### Computed volume per atom, density and density of states near the Fermi level of crystals that contain lead

The table lists the volume per atom, density and density of states near the Fermi level of 15 crystals that contain lead, calculated with LDA in SIESTA 5.4.2. Such calculations leave open whether each of these crystals can be synthesized. Some of them have been described only theoretically.

\begin{tabular}{lrrr}
\hline
crystal & volume per atom (Å³) & density (g/cm³) & DOS within 0.2 eV of the Fermi level (states/eV per atom) \\
\hline
Sr2NbPbO6 (P4/mmm) & 14.3 & 6.65 & 0.09 \\
CdPbTe2 (P-6m2) & 36.7 & 6.50 & 0.12 \\
SiPb2 (Imm2) & 32.7 & 7.50 & 0.18 \\
ZnPbTe2 (R-3m) & 27.4 & 7.98 & 0.19 \\
GePb4C3 (R3m) & 21.4 & 9.10 & 0.19 \\
GePbTeC (R3m) & 21.0 & 8.28 & 0.24 \\
SiPb3 (P-4m2) & 34.7 & 7.78 & 0.24 \\
HfSnPbC (R3m) & 22.1 & 9.69 & 0.27 \\
Ge2Pb5C3 (R3m) & 22.6 & 8.93 & 0.28 \\
Ba2GePbO6 (P4/mmm) & 13.9 & 7.78 & 0.34 \\
Ga2Pb (CdI2 type) & 22.5 & 8.52 & 0.38 \\
BaSn2PbSe6 (P4/mmm) & 28.8 & 6.09 & 0.42 \\
SnPb (R-3m) & 28.0 & 9.65 & 0.50 \\
TiSnPbC (Pmm2) & 21.2 & 7.56 & 0.58 \\
MoPbSe4 (P3m1) & 22.5 & 7.63 & 0.71 \\
\hline
\end{tabular}

Across the table, the density of states near the Fermi level and the density vary without a recognizable connection. Among the crystals listed, MoPbSe4 has the highest density of states near the Fermi level, at 0.71 states/eV per atom, and Sr2NbPbO6 the lowest density of states near the Fermi level, at 0.09 states/eV per atom.